**Electron affinity, band gap and ionisation energy across films with (11-20) faces**

Each of the 13 films with (11-20) faces below appears with its electron affinity, band gap and ionisation energy. The values come from calculations with optB88-vdW in VASP 6.6.1. The structures we use had previously been relaxed with a different method, PBEsol.

```
crystal,crystal structure,film,electron affinity (eV),band gap (eV),ionisation energy (eV)
Li4CuAuSb2(11-20),R3m,11.3 Å,3.60,0.22,3.8
BeSiP2(11-20),–,"11 Å, P at the surface",5.25,0.25,5.5
B2PN(11-20),R3m,7.2 Å,4.96,0.30,5.3
Be3Si3SbP5(11-20),–,"11 Å, Sb at the surface",4.85,0.32,5.2
GaInSbAs(11-20),P3m1,10.7 Å,4.30,0.69,5.0
SrZrBi2(11-20),R-3m,4.3 Å,3.60,0.75,4.3
SiGeSn2(11-20),R3m,"8.6 Å, H-capped",3.87,0.88,4.8
In3As2P(11-20),P3m1,8.5 Å,4.28,0.91,5.2
ScInN2(11-20),P3m1,3.5 Å,3.30,1.46,4.8
MgPbSeS(11-20),R3m,8.0 Å,3.52,1.77,5.3
AlBN2(11-20),–,"7 Å, Al at the surface",3.02,2.08,5.1
Al2CO(11-20),P-6m2,8.6 Å,3.10,2.24,5.3
K2SeBr2O5(11-20),–,"12 Å, Se at the surface",3.78,2.26,6.0
```

Crystals with a larger band gap tend to have a smaller electron affinity. One exception involves GaInSbAs(11-20) and Li4CuAuSb2(11-20). Although GaInSbAs(11-20) has the larger band gap, with 0.69 eV against 0.22 eV, its electron affinity of 4.30 eV is larger than that of Li4CuAuSb2(11-20), 3.60 eV. The 4 crystals that contain phosphorus have a mean electron affinity of 4.83 eV, the others one of 3.57 eV.